In the following table, 21 crystals that contain oxygen are compared by their effective electron masses, as calculated with revPBE+D3(BJ) in CP2K. The calculations start from structures previously relaxed with PBE. The chemical formula fixes the mean atomic mass, so this quantity requires no calculation.

```
crystal	mean atomic mass (u)	electron mass (mₑ)
NaHO (Cmcm)	13.33	0.516
SiO2 (C2)	20.03	1.781
AlPO4 (P3_121)	20.33	0.540
GeC2O6 (C222)	21.41	0.739
Al3AsP2O12 (C2)	22.77	0.994
SiGeCO6 (P2)	23.19	0.693
Mg5ZnO6 (C2/m)	23.57	0.329
Al3As2PO12 (C2)	25.21	0.728
AlAsO4 (P3_121)	27.65	0.585
CaGe2O5 (P-1)	33.17	0.339
SnSiO4 (C222_1)	35.13	0.607
Sb2AsPO10 (C2)	36.39	0.555
CaZn3O4 (Pm)	37.53	0.231
AlInCdO4 (Imma)	45.46	0.217
AlGaIn2Cd2O8 (C2/m)	48.51	0.191
SrSnO3 (Pnma)	50.87	0.398
GaInCdO4 (Imma)	51.56	0.166
SrMgTeO (Cmcm)	63.88	0.245
Cu2PbO2 (C2/c)	73.26	0.426
SrZnTeO (Cmcm)	74.15	0.186
SrCdTeO (Cmcm)	85.91	0.112
```

A larger effective electron mass tends to go with a lower mean atomic mass, although the relation is not strict. Compared with NaHO, Al3As2PO12 has a larger effective electron mass (0.728 mₑ versus 0.516 mₑ) but a higher mean atomic mass (25.21 u versus 13.33 u), contrary to the general pattern.